## Results: surface energy, band gap and mean nearest-neighbour distance of films that contain arsenic

Calculated values of surface energy, band gap and mean nearest-neighbour distance are given for 12 films that contain arsenic. All calculations were carried out in VASP at the r2SCAN level.

\begin{tabular}{lrrrrr}
\hline
crystal & crystal structure & film & surface energy (J/m²) & band gap (eV) & mean nearest-neighbour distance (Å) \\
\hline
AlGa2As3(11-20) & P3m1 & 4.0 Å & 0.6 & 2.02 & 2.388 \\
TaNbAsP(010) & Imm2 & 6.8 Å & 2.6 & 0.00 & 2.505 \\
Al2InBi2As(010) & Cm & 4.5 Å & 0.4 & 1.51 & 2.554 \\
Ga5Sb2As2P(11-20) & R3m & 6.2 Å & 0.6 & 0.46 & 2.474 \\
Sr3As4(010) & Fdd2 & 4.4 Å & 0.5 & 1.31 & 2.767 \\
TaAs2(100) & C2/m & 8.1 Å & 1.6 & 0.00 & 2.608 \\
In5Sb2As3(100) & I-4m2 & 4.4 Å & 0.4 & 1.19 & 2.656 \\
SrZnAsF(100) & P4/nmm & 4.1 Å & 0.7 & 1.29 & 2.415 \\
BaAgAs(11-20) & P6\_3/mmc & 9.0 Å & 0.8 & 0.69 & 2.801 \\
GaIn4As5(100) & I-4 & 9.5 Å & 0.9 & 0.99 & 2.615 \\
Al3BiSbAs(11-20) & P3m1 & 8.6 Å & 0.5 & 1.00 & 2.567 \\
B3SbAs2(010) & Imm2 & 5.2 Å & 1.6 & 0.00 & 2.101 \\
\hline
\end{tabular}

An inverse relation between surface energy and band gap is observed: a higher surface energy mostly goes with a smaller band gap. This does not hold for AlGa2As3(11-20) compared with In5Sb2As3(100). With a higher surface energy, 0.6 J/m² versus 0.4 J/m², AlGa2As3(11-20) nonetheless has a larger band gap, 2.02 eV versus 1.19 eV. Averaged over the 3 crystals that contain aluminium, the surface energy is 0.5 J/m². For the remaining crystals the mean is 1.1 J/m².